Computed volume per atom, density of states near the Fermi level and formation energy: crystals that contain gallium

For 8 crystals that contain gallium, the volume per atom, density of states near the Fermi level and formation energy were calculated with SCAN. The calculations were run in GPAW, and the results are collected in the table.

```
crystal              volume per atom (Å³)  DOS within 0.2 eV of the Fermi level (states/eV per atom)  formation energy (eV/atom)
GaRu (CsCl type)                     13.3                                                       0.81                       -0.35
Ga3Ni2 (P-3m1)                       13.4                                                       0.25                       -0.46
Ga2PbH2 (P-3m1)                      15.7                                                       0.16                        0.26
ScGa3 (Cu3Au type)                   16.9                                                       0.41                       -0.59
LuGa3 (Cu3Au type)                   17.7                                                       0.36                       -0.56
YGa3 (Cu3Au type)                    18.9                                                       0.38                       -0.61
CaGa2 (cubic Laves)                  20.3                                                       0.43                       -0.51
GaSb (P4/mmm)                        23.2                                                       0.43                        0.21
```

For GaSb, a volume per atom of 23.2 Å³ is calculated, which is the largest in the table. The smallest volume per atom is that of GaRu, 13.3 Å³. When the volume per atom and the density of states near the Fermi level are compared across the table, no consistent relation is found. The volume per atom of GaRu, 13.3 Å³, is close to that of Ga3Ni2, 13.4 Å³. The density of states near the Fermi level, however, is 0.81 states/eV per atom for GaRu and 0.25 states/eV per atom for Ga3Ni2.